For 9 crystals of space group P1, Poisson's ratio, bulk modulus and Debye temperature as calculated with MACE-MPA-0 using MACE 0.3.16. Mean atomic mass comes from the formula alone.

\begin{tabular}{lrrrr}
\hline
crystal & Poisson's ratio & bulk modulus (GPa) & elastic Debye temperature (K) & mean atomic mass (u) \\
\hline
Al3Pd2Pt2Ge & 0.34 & 149.5 & 307 & 94.57 \\
Zn4SiGe3N8 & 0.27 & 175.9 & 613 & 38.72 \\
ZrTiV2O8 & 0.32 & 152.0 & 552 & 30.75 \\
Al2Ga4As5P & 0.30 & 75.6 & 329 & 61.54 \\
TaSbO5 & 0.31 & 181.6 & 490 & 54.67 \\
Ti5V3O16 & 0.33 & 174.9 & 618 & 27.01 \\
MgZnCd2Te3Se & 0.33 & 38.6 & 181 & 97.03 \\
Zn3Al6In & 0.41 & 61.0 & 209 & 47.29 \\
HfTiV2O8 & 0.31 & 164.1 & 534 & 38.02 \\
\hline
\end{tabular}

TaSbO5 has the highest bulk modulus (181.6 GPa), and MgZnCd2Te3Se has the lowest bulk modulus (38.6 GPa). Where bulk modulus is higher, Debye temperature is mostly higher as well. An exception is TaSbO5: its bulk modulus is higher than that of ZrTiV2O8 (181.6 GPa against 152.0 GPa), yet its Debye temperature is lower (490 K against 552 K). Similar bulk modulus, different Debye temperature: Al3Pd2Pt2Ge has 149.5 GPa and 307 K, ZrTiV2O8 has 152.0 GPa and 552 K.